Point defects in crystals that contain gallium: outward shift of the neighbours, defect formation energy and maximum shift of a host atom

For 12 point defects in crystals that contain gallium, the outward shift of the neighbours, defect formation energy and maximum shift of a host atom below were calculated with PET-MAD-S 1.6 in UPET.

```
crystal   crystal structure                                                defect  mean outward shift of neighbours (Å)  defect formation energy (eV)  max. shift of a host atom (Å)
Ga5BAs6                Pmm2            Ga vacancy (site 3 of 3), cell of 23 atoms                                  -0.2                         3.386                            0.3
GaB2As3                Imm2            As vacancy (3-fold site), cell of 29 atoms                                   0.0                         2.861                            2.6
Ga2InAs3               Imm2  As vacancy (next to 2 Ga and 2 In), cell of 29 atoms                                   0.0                         2.437                            0.6
GaInAsN                P3m1                          As vacancy, cell of 35 atoms                                  -0.2                         2.256                            0.4
GaSb            zinc blende                   Ga-on-Sb antisite, cell of 32 atoms                                  -0.2                         1.591                            0.2
YGa2                 P6/mmm                          Ga vacancy, cell of 23 atoms                                  -0.2                         1.524                            0.2
GaNi              CsCl type                          Ga vacancy, cell of 31 atoms                                   0.0                         1.281                            0.1
Al2GaAs3               C2/m                   As-on-Al antisite, cell of 30 atoms                                   0.1                         0.818                            0.2
LiMg2Ga             Heusler                          Li vacancy, cell of 31 atoms                                  -0.1                         0.016                            0.1
HfGa2Ag              P4/mmm                   Hf-on-Ag antisite, cell of 32 atoms                                   0.0                        -0.002                            0.1
Ga2SbAs                 R3m                   As-on-Sb antisite, cell of 28 atoms                                  -0.1                        -0.466                            0.1
GaB5PN5                P3m1                     N-on-P antisite, cell of 48 atoms                                  -0.1                        -2.495                            0.2
```

As a tendency, the defect formation energy is higher where the maximum shift of a host atom is larger. The N-on-P antisite in GaB5PN5 and the Ga vacancy in GaNi go against it. Although the maximum shift of a host atom of the N-on-P antisite in GaB5PN5 (0.2 Å) is larger than that of the Ga vacancy in GaNi (0.1 Å), its defect formation energy (-2.495 eV) is lower than the 1.281 eV of the Ga vacancy in GaNi.

The mean defect formation energy is 1.882 eV among the 6 crystals that contain arsenic and 0.319 eV among the rest. At 3.386 eV, the defect formation energy of the Ga vacancy in Ga5BAs6 is the highest. At -2.495 eV, that of the N-on-P antisite in GaB5PN5 is the lowest. All defects are neutral. Their energies refer to atoms exchanged with the pure elements.